# Data on crystals that contain rhenium: volumes per atom

This table gives volumes per atom for 6 crystals that contain rhenium. They were computed in VASP at the r2SCAN level. Unlike the other columns, the mean atomic mass follows directly from each formula.

| crystal | structure | volume per atom (Å³) | mean atomic mass (u) |
|---|---|---|---|
| SrRe | R-3m | 20.7 | 137 |
| LaZn2Re2 | I4/mmm | 18.2 | 128 |
| Sc3ReBi | Pm-3m | 28.6 | 106 |
| ZrReH | P4/nmm | 13.2 | 93 |
| Ba2HfReO6 | Fm-3m | 13.8 | 74 |
| Ba2NaReH6 | Fm-3m | 13.7 | 49 |

Crystals with a higher mean atomic mass mostly have a larger volume per atom as well. SrRe departs from this pattern relative to Sc3ReBi. Its mean atomic mass is higher, 137 u against 106 u, while its volume per atom is smaller, 20.7 Å³ against 28.6 Å³. The volume per atom is largest for Sc3ReBi (28.6 Å³) and smallest for ZrReH (13.2 Å³).